Band gap and effective hole mass for a set of crystals that contain oxygen

This table holds 13 crystals that contain oxygen. For each one it gives the band gap and effective hole mass, as calculated with optB86b-vdW in VASP 6.6.1. We did not relax the structures again. They had been relaxed with PBEsol before.

```
crystal	band gap (eV)	hole mass (mₑ)
LaNbO4 (P-4m2)	1.35	6.88
Li4SiGeO6 (Cm)	4.28	2.67
Ce2HfO6 (P-3m1)	1.69	1.88
TaNbAg2O6 (R3)	1.66	1.78
YNbO4 (P2_1)	2.63	1.77
Mg5Cd2O7 (C2/m)	1.72	1.50
Ba2ZrGeO6 (Amm2)	2.19	1.49
BaSrZr2O6 (Amm2)	3.32	1.30
LaScAl2O6 (I-42m)	3.12	1.05
BaHfGa2O6 (I-42m)	2.75	1.04
MgZn2O3 (P3m1)	1.34	0.84
La2ScAlO6 (P4/mmm)	2.97	0.76
ZrTiPb2O6 (I4/m)	2.09	0.67
```

We see no clear link between the band gap and the effective hole mass in these data. The band gap is almost equal for LaNbO4 (1.35 eV) and MgZn2O3 (1.34 eV). The effective hole mass is not: 6.88 mₑ for LaNbO4, 0.84 mₑ for MgZn2O3. The effective hole mass is largest for LaNbO4 (6.88 mₑ) and smallest for ZrTiPb2O6 (0.67 mₑ). The effective hole mass averages 3.48 mₑ over the 3 crystals that contain niobium. Over the other crystals it averages 1.32 mₑ.